## Calculated distance to the site's neighbours and change in volume per atom of point defects in crystals that contain oxygen

For 12 point defects in crystals that contain oxygen, the distance to the site's neighbours and change in volume per atom were calculated with UPET 0.3.1 at the PET-MAD-S 1.6 level. The results are given in the table.

| crystal | crystal structure | defect | mean distance to neighbours (Å) | change in volume (%) |
|---|---|---|---|---|
| Ba2ZrNbO6 | P4/mmm | 16.7% Cl | 2.5432 | 18.983 |
| SiO2 | Ibam | 8.33% Se | 2.2187 | 13.389 |
| CaWO4 | I4_1/a | Se-doped, cell of 24 atoms | 2.3221 | 7.706 |
| TiIr2RuO8 | Pmmm | Cl-doped, cell of 24 atoms | 2.2185 | 4.650 |
| TiO2 | P2_1/c | Hf-doped, cell of 24 atoms | 2.1116 | 2.817 |
| PtRhO4 | Cmmm | In-doped, cell of 24 atoms | 2.0780 | 2.583 |
| IrRuO4 | Cmmm | Sb-doped, cell of 24 atoms | 1.9923 | 1.676 |
| ReMoO6 | P4mm | 8.33% F | 2.0433 | 1.269 |
| WO3 | P4/ncc | Nb-doped, cell of 32 atoms | 1.9241 | 0.978 |
| AlCuO2 | Pna2_1 | 12.5% Zn | 2.0124 | 0.295 |
| BaReO3 | R-3m | 25% Fe, +1.5% biaxial strain in the (111) plane | 2.0604 | −0.742 |
| Ag3AsO4 | P-43n | P-doped, cell of 32 atoms | 1.5529 | −1.473 |

A larger distance to the site's neighbours is, in most cases, accompanied by a larger change in volume per atom. BaReO3 with 25% Fe goes against this: its distance to the site's neighbours is larger than that of Sb-doped IrRuO4 (2.0604 Å against 1.9923 Å), yet its change in volume per atom is smaller (−0.742 % against 1.676 %). The extremes of the change in volume per atom are given by Ba2ZrNbO6 with 16.7% Cl with 18.983 % at the upper end and by P-doped Ag3AsO4 with −1.473 % at the lower end.